### Transverse speed of sound, lattice parameter a and Poisson's ratio calculated for crystals of the Cu3Au type

This table reports the transverse speed of sound, lattice parameter a and Poisson's ratio of 8 crystals of the Cu3Au type, calculated with optB86b-vdW using VASP 6.6.1.

```json
[
  {"crystal": "ThSn3", "transverse speed of sound (km/s)": 1.88, "a (Å)": 4.728, "Poisson's ratio": 0.307},
  {"crystal": "ScIn3", "transverse speed of sound (km/s)": 1.84, "a (Å)": 4.492, "Poisson's ratio": 0.325},
  {"crystal": "ScAl3", "transverse speed of sound (km/s)": 4.78, "a (Å)": 4.091, "Poisson's ratio": 0.187},
  {"crystal": "ScGa3", "transverse speed of sound (km/s)": 2.52, "a (Å)": 4.083, "Poisson's ratio": 0.283},
  {"crystal": "ScSi3", "transverse speed of sound (km/s)": 3.54, "a (Å)": 3.963, "Poisson's ratio": 0.302},
  {"crystal": "ScIr3", "transverse speed of sound (km/s)": 2.69, "a (Å)": 3.925, "Poisson's ratio": 0.295},
  {"crystal": "FePt3", "transverse speed of sound (km/s)": 2.14, "a (Å)": 3.887, "Poisson's ratio": 0.345},
  {"crystal": "FeNi3", "transverse speed of sound (km/s)": 3.39, "a (Å)": 3.512, "Poisson's ratio": 0.292}
]
```

Moving to entries with a higher transverse speed of sound, one usually finds that the Poisson's ratio is lower. An exception is ScSi3: its transverse speed of sound (3.54 km/s) is higher than that of ScGa3 (2.52 km/s), yet its Poisson's ratio, 0.302, is higher than that of ScGa3 (0.283).